Calculated maximum zone-centre phonon frequency without LO shift and mean nearest-neighbour distance across crystals of two elements

Using revPBE+D3(BJ) in CP2K 2026.2, we calculated the maximum zone-centre phonon frequency without LO shift and mean nearest-neighbour distance of 10 crystals of two elements, and the results are listed below.

```json
[
  {"crystal": "LaHg2 (P6/mmm)", "max. phonon at Γ, no LO shift (cm⁻¹)": 120.7, "mean nearest-neighbour distance (Å)": 3.0758},
  {"crystal": "LaAs (rock salt)", "max. phonon at Γ, no LO shift (cm⁻¹)": 143.4, "mean nearest-neighbour distance (Å)": 3.0510},
  {"crystal": "InSb (wurtzite)", "max. phonon at Γ, no LO shift (cm⁻¹)": 182.9, "mean nearest-neighbour distance (Å)": 2.8256},
  {"crystal": "SnSe2 (CdI2 type)", "max. phonon at Γ, no LO shift (cm⁻¹)": 241.4, "mean nearest-neighbour distance (Å)": 2.7333},
  {"crystal": "LaCu2 (P6/mmm)", "max. phonon at Γ, no LO shift (cm⁻¹)": 203.1, "mean nearest-neighbour distance (Å)": 2.6893},
  {"crystal": "InAs (zinc blende)", "max. phonon at Γ, no LO shift (cm⁻¹)": 216.4, "mean nearest-neighbour distance (Å)": 2.6413},
  {"crystal": "SiSe2 (rutile)", "max. phonon at Γ, no LO shift (cm⁻¹)": 389.0, "mean nearest-neighbour distance (Å)": 2.4158},
  {"crystal": "In2O (Pn-3m)", "max. phonon at Γ, no LO shift (cm⁻¹)": 308.9, "mean nearest-neighbour distance (Å)": 2.2046},
  {"crystal": "Ag2O (Pn-3m)", "max. phonon at Γ, no LO shift (cm⁻¹)": 552.0, "mean nearest-neighbour distance (Å)": 2.0619},
  {"crystal": "BAs (wurtzite)", "max. phonon at Γ, no LO shift (cm⁻¹)": 726.6, "mean nearest-neighbour distance (Å)": 2.0448}
]
```

At the top end of the maximum zone-centre phonon frequency without LO shift range sits BAs with 726.6 cm⁻¹, and at the bottom end sits LaHg2 with 120.7 cm⁻¹. Crystals with a higher maximum zone-centre phonon frequency without LO shift tend to have a smaller mean nearest-neighbour distance, though there are exceptions. Counterexample: SnSe2, maximum zone-centre phonon frequency without LO shift 241.4 cm⁻¹, mean nearest-neighbour distance 2.7333 Å, against LaCu2, maximum zone-centre phonon frequency without LO shift 203.1 cm⁻¹, mean nearest-neighbour distance 2.6893 Å. The maximum zone-centre phonon frequency without LO shift is higher for SnSe2, the mean nearest-neighbour distance larger. Of the crystals listed, 3 contain lanthanum. Their mean maximum zone-centre phonon frequency without LO shift is 155.7 cm⁻¹, while the others have a mean of 373.9 cm⁻¹.